**Table of band gap and lattice parameter a: crystals with the rock-salt structure**

The following 13 crystals with the rock-salt structure were calculated with PBEsol+D3 in SIESTA 5.4.2, and the table reports their band gap and lattice parameter a.

```
crystal	band gap (eV)	a (Å)
NaF	6.29	4.60
KCl	5.22	6.25
CaSe	2.04	5.84
NaBr	4.31	5.88
CaS	2.13	5.60
AgCl	0.94	5.41
SrO	3.15	5.10
NaI	3.95	6.31
NaH	3.70	4.73
NaCl	5.16	5.58
AlN	4.55	4.04
CsF	5.45	5.91
CsCl	5.00	6.88
```

- No clear relation between the band gap and the lattice parameter a is apparent in this table.
- A consistent decrease of the band gap is seen down the group: NaF 6.29 eV, NaCl 5.16 eV, NaBr 4.31 eV, NaI 3.95 eV.
- Among the crystals listed, NaF has the largest band gap, at 6.29 eV, while AgCl has the smallest, at 0.94 eV.

The band gaps obtained with PBEsol+D3 are, as a rule, smaller than measured band gaps.